Below are the outward shift of the neighbours, gap between filled and empty levels and defect formation energy of 8 point defects in crystals that contain tungsten. We calculated them with rVV10, using the unnamed code.

| crystal | crystal structure | defect | mean outward shift of neighbours (Å) | gap between filled and empty levels (eV) | defect formation energy (eV) |
|---|---|---|---|---|---|
| WMoTe4 | C2/m | Te vacancy (site 3 of 4), cell of 23 atoms | -0.163 | 0.35 | 2.729 |
| W2TeSe3 | P-3m1 | Te vacancy, cell of 35 atoms | -0.162 | 0.33 | 1.815 |
| WTeSe | P6_3mc | Se vacancy, cell of 23 atoms | -0.128 | 0.47 | 3.186 |
| WMoTe2S2 | P-6m2 | W-on-Te antisite, cell of 24 atoms | -0.127 | 0.00 | 3.932 |
| WMo3Te8 | Imm2 | Te vacancy (site 2 of 4), cell of 23 atoms | -0.087 | 0.14 | 2.716 |
| WMo3Te5S3 | Cm | Mo vacancy (site 1 of 3), cell of 23 atoms | -0.006 | 0.00 | 3.271 |
| WMoTe2Se2 | P3m1 | Se-on-W antisite (next to 6 Se), cell of 48 atoms | 0.117 | 0.06 | 3.558 |
| WMoTe3S | P3m1 | S-on-W antisite, cell of 24 atoms | 0.138 | 0.00 | 3.457 |

Crystals with a larger outward shift of the neighbours tend to have a smaller gap between filled and empty levels. The rule is not strict. The Se-on-W antisite in WMoTe2Se2 is an exception. Its outward shift of the neighbours is larger than that of the W-on-Te antisite in WMoTe2S2 (0.117 Å against -0.127 Å). Yet its gap between filled and empty levels is larger: 0.06 eV against 0.00 eV.

The S-on-W antisite in WMoTe3S has the largest outward shift of the neighbours in the table, at 0.138 Å. The Te vacancy in WMoTe4 has the smallest outward shift of the neighbours, at -0.163 Å. Compare the Se vacancy in WTeSe and the W-on-Te antisite in WMoTe2S2. The outward shift of the neighbours is nearly equal, -0.128 Å against -0.127 Å, but the gap between filled and empty levels is not: 0.47 eV for the Se vacancy in WTeSe, 0.00 eV for the W-on-Te antisite in WMoTe2S2.

The defects are neutral. Their energies are for atoms exchanged with the pure elements.